The table below lists the density of states near the Fermi level, formation energy and mean nearest-neighbour distance of 15 crystals of three elements, all calculated with r2SCAN+rVV10 in VASP.

| crystal | structure | DOS within 0.2 eV of the Fermi level (states/eV per atom) | formation energy (eV/atom) | mean nearest-neighbour distance (Å) |
|---|---|---|---|---|
| YCI | C2/m | 0.296 | −1.23 | 2.2518 |
| HfTaTe4 | P2/m | 0.458 | −0.66 | 2.8226 |
| PtWSe4 | P2/m | 0.479 | −0.26 | 2.5298 |
| LiAg2Sn | Heusler | 0.224 | −0.21 | 2.8495 |
| PtTeSe | P3m1 | 0.287 | −0.43 | 2.6082 |
| Al2Ge2S5 | P-3m1 | 0.051 | −0.75 | 2.5001 |
| Ge5PbC2 | P3m1 | 0.331 | 1.16 | 2.2048 |
| LaCuO3 | cubic perovskite | 0.218 | −2.35 | 2.0749 |
| Na2LiPb | F-43m | 0.506 | −0.22 | 3.1839 |
| ZrFe2Si2 | I4/mmm | 0.556 | −0.51 | 2.3622 |
| BaMgIn3 | I-4m2 | 0.304 | −0.50 | 3.0594 |
| AlPSe3 | R-3 | 0.540 | −0.38 | 2.3941 |
| TaPtTe4 | P2/m | 0.583 | −0.29 | 2.7342 |
| ZnGeSe2 | P4mm | 0.180 | −0.08 | 2.5468 |
| TlGeTe3 | P-31m | 0.367 | −0.08 | 2.6572 |

Of the crystals listed, TaPtTe4 has the highest density of states near the Fermi level (0.583 states/eV per atom), while the lowest density of states near the Fermi level belongs to Al2Ge2S5 (0.051 states/eV per atom). Neither a rising nor a falling tendency of the mean nearest-neighbour distance with the density of states near the Fermi level can be made out in these data. For the 4 crystals that contain germanium, the density of states near the Fermi level averages 0.232 states/eV per atom. The remaining entries average 0.405 states/eV per atom.